**Crystals of three elements: elastic constant C11 and elastic constant C13**

This table holds calculated elastic constant C11 and elastic constant C13 for 8 crystals of three elements. The method is PET-OMat-S, and the program is UPET.

| crystal | C11 (GPa) | C13 (GPa) |
|---|---|---|
| Ba2CuTe3 (P-6) | 35 | −2.0 |
| SiGe2Pb (P-4m2) | 83 | 35.8 |
| CdHg4S5 (I-4m2) | 78 | 42.5 |
| Ge2Sn3C (I-4m2) | 102 | 42.8 |
| HfFe4Mo (P6_3mc) | 211 | 101.0 |
| VGaO3 (R32) | 316 | 129.4 |
| MnNi2Cu2 (I4/mmm) | 194 | 129.7 |
| NiRuGe2 (P4/mmm) | 231 | 139.4 |

The elastic constant C11 is highest for VGaO3, at 316 GPa, and lowest for Ba2CuTe3, at 35 GPa. By and large, the crystals with the higher elastic constant C11 are also those with the higher elastic constant C13. Compare SiGe2Pb with CdHg4S5. With 83 GPa, SiGe2Pb has the higher elastic constant C11 (against 78 GPa), yet its elastic constant C13 of 35.8 GPa is lower than the 42.5 GPa of CdHg4S5.